For 11 sheets that contain sulfur, electron affinity and ionisation energy were calculated with PBE using Quantum ESPRESSO. The results are given below.

| crystal | electron affinity (eV) | ionisation energy (eV) |
|---|---|---|
| ZrTiSn2S8 | 6.314 | 6.49 |
| HfSn3S8 | 5.898 | 6.83 |
| TiSn2S6 | 5.864 | 6.46 |
| ZrSn2S6 | 5.738 | 6.65 |
| TiSeS | 5.685 | 6.25 |
| HfSn2S6 | 5.639 | 6.68 |
| Nb2InBiSe4S4 | 5.271 | 5.69 |
| NbCoS4 | 5.228 | 5.26 |
| BiSbS3 | 5.188 | 6.01 |
| Bi2Se2S | 5.094 | 6.02 |
| NbReS4 | 4.485 | 5.73 |

On the whole, ionisation energy follows electron affinity. Entries with a larger electron affinity mostly show a higher ionisation energy. Compare TiSn2S6 (electron affinity 5.864 eV, ionisation energy 6.46 eV) with HfSn2S6 (electron affinity 5.639 eV, ionisation energy 6.68 eV). Here the crystal with the larger electron affinity has the lower ionisation energy. Of all entries, HfSn3S8 has the highest ionisation energy, 6.83 eV, and NbCoS4 the lowest, 5.26 eV.